Calculated surface energy and ionisation energy of films that contain tellurium

Below are 10 films that contain tellurium. Their surface energy and ionisation energy were computed at the PBEsol level with VASP 6.6.1.

| crystal | crystal structure | film | surface energy (J/m²) | ionisation energy (eV) |
|---|---|---|---|---|
| AuSbTe2(11-20) | R3m | 4.2 Å | 0.386 | 3.99 |
| CdPb4Te4S(11-20) | R3m | 8.8 Å | 0.276 | 4.80 |
| Te5Se(100) | C2 | 11.8 Å | 0.494 | 5.07 |
| Zn2Hg3Te4Se(11-20) | R3m | 4.4 Å | 0.145 | 5.25 |
| CdHgTeSe(11-20) | R3m | 6.7 Å | 0.240 | 5.26 |
| GaAuTe2(11-20) | R3m | 4.4 Å | 0.132 | 5.37 |
| Cd5TeSe2S2(100) | I-4m2 | 4.3 Å | 0.289 | 5.39 |
| TeSe5(100) | C2 | 15.8 Å | 0.370 | 5.49 |
| Zn3Te2S(11-20) | P3m1 | 4.1 Å | 0.238 | 5.60 |
| ZnBe3Cd2Te3Se3(10-10) | P31m | 6.1 Å | 0.366 | 5.65 |

The ionisation energy ranges from 3.99 eV for AuSbTe2(11-20) to 5.65 eV for ZnBe3Cd2Te3Se3(10-10). So ZnBe3Cd2Te3Se3(10-10) has the highest value, and AuSbTe2(11-20) has the lowest. Sorting by the ionisation energy does not put the surface energy in any clear order. The two quantities appear unrelated here. Compare GaAuTe2(11-20) and Cd5TeSe2S2(100). Their ionisation energies are nearly equal, 5.37 eV and 5.39 eV. Their surface energies differ clearly, 0.132 J/m² against 0.289 J/m².